The following table gives the calculated outward shift of the neighbours, defect formation energy and maximum shift of a host atom of 10 gallium vacancies. The calculations were carried out with MACE-MPA-0 in MACE.

<table>
<tr><th>crystal</th><th>crystal structure</th><th>defect</th><th>mean outward shift of neighbours (Å)</th><th>defect formation energy (eV)</th><th>max. shift of a host atom (Å)</th></tr>
<tr><td>Ga6Te3SeS2</td><td>–</td><td>Ga vacancy (next to 1 Ga and 3 Te), sheet, cell of 35 atoms</td><td>−0.31</td><td>1.63</td><td>1.42</td></tr>
<tr><td>Al3Ga2InN6</td><td>P3m1</td><td>Ga vacancy (site 1 of 2), cell of 35 atoms</td><td>0.22</td><td>6.17</td><td>0.33</td></tr>
<tr><td>Ga2CdO4</td><td>spinel</td><td>Ga vacancy, cell of 27 atoms</td><td>0.26</td><td>8.72</td><td>0.31</td></tr>
<tr><td>Ga2In3AsP4</td><td>R3m</td><td>Ga vacancy (next to 4 P), cell of 29 atoms</td><td>−0.03</td><td>2.92</td><td>0.27</td></tr>
<tr><td>AlGa7As8</td><td>Cm</td><td>Ga vacancy (site 4 of 5), cell of 31 atoms</td><td>−0.26</td><td>2.48</td><td>0.26</td></tr>
<tr><td>Ga3InP4</td><td>P-43m</td><td>Ga vacancy, cell of 31 atoms</td><td>−0.12</td><td>2.53</td><td>0.13</td></tr>
<tr><td>Ga2AsP</td><td>R3m</td><td>Ga vacancy (next to 4 P), cell of 31 atoms</td><td>−0.12</td><td>2.96</td><td>0.13</td></tr>
<tr><td>AlGa2AsP2</td><td>Imm2</td><td>Ga vacancy (next to 4 P), cell of 29 atoms</td><td>−0.11</td><td>3.16</td><td>0.12</td></tr>
<tr><td>AlGaIn2P4</td><td>Pmm2</td><td>Ga vacancy, cell of 31 atoms</td><td>−0.10</td><td>3.02</td><td>0.11</td></tr>
<tr><td>Al5Ga2</td><td>R-3m</td><td>Ga vacancy, cell of 27 atoms</td><td>−0.04</td><td>0.40</td><td>0.09</td></tr>
</table>

No clear relation between the maximum shift of a host atom and the defect formation energy can be discerned in this table. Of all entries, the maximum shift of a host atom of the Ga vacancy in Ga6Te3SeS2 is the largest, with 1.42 Å. The maximum shift of a host atom of the Ga vacancy in Al5Ga2 is the smallest, with 0.09 Å. In each case the defect is neutral, and the energy is calculated for atoms exchanged with the pure elements.